This table holds maximum gap near the Fermi level and substitution energy for 12 point defects in crystals that contain aluminium. The values come from LDA calculations run in VASP.

```
crystal       crystal structure                                                                defect  max. gap near the Fermi level (eV)  substitution energy (eV)
NbAlO4                     Cmmm                                            As-doped, cell of 24 atoms                               0.604                      8.61
Al2O3                       R-3                                            Zn-doped, cell of 40 atoms                               5.489                      6.51
Sc2AlInN4                  P2/m   Sr-doped, −0.5% biaxial strain in the (001) plane, cell of 32 atoms                               0.927                      5.90
Al3GaO6                      R3                                            Ge-doped, cell of 40 atoms                               3.506                      3.01
Al2GaInTeSe3                  –                                     Pb-doped, sheet, cell of 32 atoms                               1.035                      1.84
Al2CdS4                     I-4                                            Mg-doped, cell of 35 atoms                               2.816                      1.58
LiAlO2                     R-3m                                            Na-doped, cell of 64 atoms                               6.653                      1.24
Al4AsP3                    Amm2   Mg-doped, −1.2% biaxial strain in the (001) plane, cell of 32 atoms                               1.092                      1.09
Al2SbAs                     R3m                                            Zn-doped, cell of 28 atoms                               0.542                      0.66
Al2AsP                      R3m  Se-doped, +1.5% biaxial strain in the (0001) plane, cell of 28 atoms                               1.233                      0.23
Al2Ga2SbP3                  R3m                                            As-doped, cell of 32 atoms                               0.293                     −1.05
ScAlInN3                   P3m1                                             O-doped, cell of 24 atoms                               1.694                     −2.04
```

Of all entries, Na-doped LiAlO2 has the largest maximum gap near the Fermi level (6.653 eV) and As-doped Al2Ga2SbP3 the smallest maximum gap near the Fermi level (0.293 eV). Sorting the crystals by maximum gap near the Fermi level leaves the substitution energies without a clear trend. The 4 crystals that contain oxygen have a mean maximum gap near the Fermi level of 4.063 eV. The others average 1.204 eV.

The defects are neutral, and their energies refer to atoms exchanged with the pure elements.